Maximum gap near the Fermi level and defect formation energy across point defects in crystals that contain aluminium

Ran 13 point defects in crystals that contain aluminium in Quantum ESPRESSO 7.5 with PBE. The table lists the resulting maximum gap near the Fermi level and defect formation energy.

| crystal | crystal structure | defect | max. gap near the Fermi level (eV) | defect formation energy (eV) |
|---|---|---|---|---|
| Al4GaP5 | R3m | P-on-Al antisite (site 2 of 4), cell of 30 atoms | 0.75 | 3.04 |
| AlGa2In3N6 | P3m1 | N vacancy (site 2 of 6), cell of 35 atoms | 0.61 | 1.05 |
| YScAlN3 | P3m1 | Y-on-Sc antisite, cell of 24 atoms | 0.35 | 0.90 |
| AlGa3In4N8 | P-4 | N vacancy (next to 1 Ga and 3 In), cell of 31 atoms | 1.11 | 1.61 |
| AlP | Imm2 | Cu interstitial, +0.8% biaxial strain in the (110) plane, cell of 33 atoms | 1.47 | 1.88 |
| YSc2AlN4 | P2 | Y vacancy (site 1 of 2), cell of 31 atoms | 1.31 | 8.05 |
| Al2Ga2GeO8 | Cm | Al vacancy (4-fold site), cell of 25 atoms | 2.46 | 11.90 |
| Al2GaInO6 | Cm | O vacancy (site 3 of 6), cell of 29 atoms | 2.36 | 3.66 |
| ScAlO3 | R3c | Al vacancy, cell of 39 atoms | 4.30 | 11.64 |
| AlGa2In3P6 | P3m1 | Al-on-In antisite (site 3 of 3), cell of 36 atoms | 0.80 | -0.93 |
| GaAlN2 | Pmc2_1 | N vacancy (site 1 of 2), cell of 31 atoms | 2.17 | 4.54 |
| AlN | wurtzite | N vacancy, cell of 35 atoms | 2.70 | 3.09 |
| AlGa3O6 | R3 | Ga vacancy (site 3 of 3), cell of 39 atoms | 2.88 | 8.59 |

- Largest value of maximum gap near the Fermi level is for the Al vacancy in ScAlO3 (4.30 eV). Smallest is for the Y-on-Sc antisite in YScAlN3 (0.35 eV).
- Crystals with a higher defect formation energy mostly have a larger maximum gap near the Fermi level too. Not without exceptions.
- Compare the Y vacancy in YSc2AlN4 and the N vacancy in AlN. The Y vacancy in YSc2AlN4 has the higher defect formation energy, 8.05 eV against 3.09 eV. But its maximum gap near the Fermi level is smaller, 1.31 eV against 2.70 eV.
- The P-on-Al antisite in Al4GaP5 also goes against the trend when compared with the N vacancy in AlGa3In4N8. Its defect formation energy is higher (3.04 eV vs. 1.61 eV). Yet its maximum gap near the Fermi level is smaller (0.75 eV vs. 1.11 eV).
- Mean maximum gap near the Fermi level for the 4 crystals that contain oxygen: 3.00 eV. For the rest: 1.25 eV.
- The P-on-Al antisite in Al4GaP5 and the N vacancy in AlN have nearly the same defect formation energy (3.04 eV and 3.09 eV). Their maximum gaps near the Fermi level differ clearly: 0.75 eV and 2.70 eV.